# Computed longitudinal speed of sound and formation energy of selected crystals that contain silver

This table collects calculated longitudinal speed of sound and formation energy for 15 crystals that contain silver, obtained with PBEsol in the unnamed code.

| crystal | structure | longitudinal speed of sound (km/s) | formation energy (eV/atom) |
|---|---|---|---|
| Ta3AgPtW3 | Pmmm | 4.484 | 0.0528 |
| AgPt7 | Fm-3m | 4.311 | -0.0038 |
| CuAg5Sn6 | R-3 | 3.630 | -0.0074 |
| Ag3Au | Cu3Au type | 3.735 | -0.0477 |
| ZrAg | P4/mmm | 4.336 | -0.0729 |
| Ga2CuAgTe3Se | Pc | 3.677 | -0.2383 |
| Ga2CuAgTe2SeS | P1 | 3.952 | -0.3293 |
| Ti4Al5Ag | P4/mmm | 6.630 | -0.3615 |
| LiAgB2S4 | I-4 | 6.168 | -0.5788 |
| BaAg2GeSe4 | I222 | 3.126 | -0.6990 |
| Ba2Ag2BiAs | P-6m2 | 3.325 | -0.7125 |
| Al2CuAgS4 | I-4 | 5.623 | -0.7954 |
| CsAg2BrCl2 | P2_1/m | 1.825 | -0.9675 |
| Na3LiAgBr2Cl3 | Imm2 | 3.720 | -1.4805 |
| Na2Al3AgO6 | C2/c | 7.208 | -2.3340 |

Among these crystals, the longitudinal speed of sound is highest for Na2Al3AgO6 (7.208 km/s) and lowest for CsAg2BrCl2 (1.825 km/s). The longitudinal speed of sound does not follow the formation energy in any clear way for these crystals. Taking the 3 crystals that contain aluminium separately, their mean longitudinal speed of sound is 6.487 km/s, compared with 3.857 km/s for the remaining crystals.